Band gap and mean nearest-neighbour distance for a set of films that contain oxygen

Listed below are the band gap and mean nearest-neighbour distance of 8 films that contain oxygen, as calculated with PBE in CP2K.

```
crystal,crystal structure,film,band gap (eV),mean nearest-neighbour distance (Å)
GeO2(0001),P3_221,5.7 Å,1.96,1.71
HfTiO4(100),C2,4.9 Å,3.76,1.86
AlGaO3(0001),–,"9 Å, Ga at the surface",3.37,1.88
Al2GaBiO6(0001),–,"9 Å, Bi at the surface",3.67,1.91
HfSnO4(100),Cmmm,10.1 Å,0.82,2.04
SrRuO3(001),Pnma,11.1 Å,0.00,2.07
Hf3Sn3S2O10(010),–,"10 Å, S at the surface",0.00,2.09
CaHfTeO2(100),I4mm,7.6 Å,1.08,2.24
```

Crystals with a larger band gap mostly have a smaller mean nearest-neighbour distance, though not every pair follows this. One exception is Al2GaBiO6(0001): its band gap is larger than that of GeO2(0001) (3.67 eV against 1.96 eV), yet its mean nearest-neighbour distance is larger, at 1.91 Å against 1.71 Å.